# Density and lattice parameter a for crystals of space group P312

The table below lists the density and lattice parameter a of 12 crystals of space group P312, calculated with PET-OMat-S in UPET 0.3.1.

| crystal | density (g/cm³) | a (Å) |
|---|---|---|
| Li2FeP2S6 | 2.576 | 6.03 |
| TiNbAl10 | 3.492 | 4.98 |
| ZnSnPbCl6 | 4.043 | 6.94 |
| CdSnPbCl6 | 4.053 | 7.12 |
| TiTaAl10 | 4.241 | 4.98 |
| CaZrMoO6 | 4.323 | 5.36 |
| TaCrAl10 | 4.465 | 4.92 |
| TaMnAl10 | 4.551 | 4.90 |
| Al10NiW | 4.634 | 4.88 |
| Al10WMo | 4.943 | 4.89 |
| CdMoSnO6 | 5.865 | 5.34 |
| VMoN2 | 7.706 | 4.86 |

Across the table, lattice parameter a and density tend to move in opposite directions: where the lattice parameter a is larger, the density is mostly lower. Compared with TaCrAl10, CdMoSnO6 has the larger lattice parameter a (5.34 Å against 4.92 Å), but its density, 5.865 g/cm³, is higher than the 4.465 g/cm³ of TaCrAl10.